**Calculated density and volume per atom for crystals of two elements**

We calculated the density and volume per atom of 10 crystals of two elements with PET-MAD-S 1.6, using UPET 0.3.1. The results are collected in the table.

| crystal | structure | density (g/cm³) | volume per atom (Å³) |
|---|---|---|---|
| CuIr2 | I4/mcm | 18.20 | 13.624 |
| CuAu2 | C2/c | 15.96 | 15.862 |
| Hf3N2 | R3m | 13.55 | 13.810 |
| NbCu | I4_1/amd | 8.62 | 15.068 |
| Al7Pt3 | Im-3m | 7.59 | 16.945 |
| NiSe | NiAs type | 7.56 | 15.110 |
| CdO | P4_2/mnm | 6.30 | 16.925 |
| ZrTi | P-6m2 | 5.63 | 20.518 |
| Mg3Sn | Cu3Au type | 3.60 | 22.101 |
| Si11C | P3m1 | 2.40 | 18.480 |

- The volume per atom and the density mostly moved in opposite directions: where the volume per atom was larger, the density was usually lower.
- Comparing CuAu2 with NbCu gave an exception. CuAu2 had a larger volume per atom, 15.862 Å³ against 15.068 Å³, and still a density that was higher, 15.96 g/cm³ against 8.62 g/cm³.
- Although CuAu2 had the larger volume per atom, it was the denser of the two, because its atoms were heavier on average (152.50 u against 78.23 u for NbCu).
- Averaged over the 3 crystals that contain copper, the volume per atom was 14.851 Å³. For the remaining crystals the mean was 17.698 Å³.